Crystals of space group P2_1/m: Debye temperature and maximum zone-centre phonon frequency without LO shift

Calculated values of Debye temperature and maximum zone-centre phonon frequency without LO shift are reported here for 9 crystals of space group P2_1/m. All calculations used PBEsol as implemented in the unnamed code.

| crystal | elastic Debye temperature (K) | max. phonon at Γ, no LO shift (cm⁻¹) |
|---|---|---|
| Si2GeN4 | 759.63 | 1009.5 |
| Nb4CN | 535.10 | 644.3 |
| SiGeSnN4 | 493.07 | 959.6 |
| ZrHfO4 | 440.82 | 947.8 |
| La2Si2O7 | 411.53 | 1001.4 |
| NbMo | 386.29 | 251.6 |
| TiSnO3 | 318.84 | 769.8 |
| Bi4SeS5 | 181.21 | 279.8 |
| InAu3BiSb | 131.23 | 142.6 |

Si2GeN4 has the highest Debye temperature, at 759.63 K. InAu3BiSb has the lowest, at 131.23 K. The data show a tendency for maximum zone-centre phonon frequency without LO shift to increase with Debye temperature: entries with a higher Debye temperature mostly have a higher maximum zone-centre phonon frequency without LO shift.

Compared with La2Si2O7, Nb4CN has a higher Debye temperature (535.10 K against 411.53 K) but a lower maximum zone-centre phonon frequency without LO shift (644.3 cm⁻¹ against 1001.4 cm⁻¹), contrary to the tendency. The 3 crystals that contain nitrogen have a mean Debye temperature of 595.93 K. For the others the mean is 311.65 K.